We calculate the formation energy and band gap of 8 crystals of space group Cmcm with rev-vdW-DF2, using CP2K 2026.2, and collect the values in the table below.

| crystal | formation energy (eV/atom) | band gap (eV) |
|---|---|---|
| CsLi2Cl3 | -2.06 | 5.38 |
| Ba4BiAs | -0.84 | 0.00 |
| WMo3S8 | -1.09 | 0.84 |
| CsAg2Cl3 | -1.10 | 2.23 |
| BaSe3 | -1.01 | 0.00 |
| YRe2SiC | -0.46 | 0.00 |
| YRe2GeC | -0.25 | 0.00 |
| CsCu2Cl3 | -1.09 | 1.66 |

The formation energy ranges from -2.06 eV/atom for CsLi2Cl3 to -0.25 eV/atom for YRe2GeC. The formation energy and the band gap largely run against each other: a higher formation energy usually comes with a smaller band gap. The 3 crystals that contain chlorine have a mean formation energy of -1.42 eV/atom, the others a mean of -0.73 eV/atom.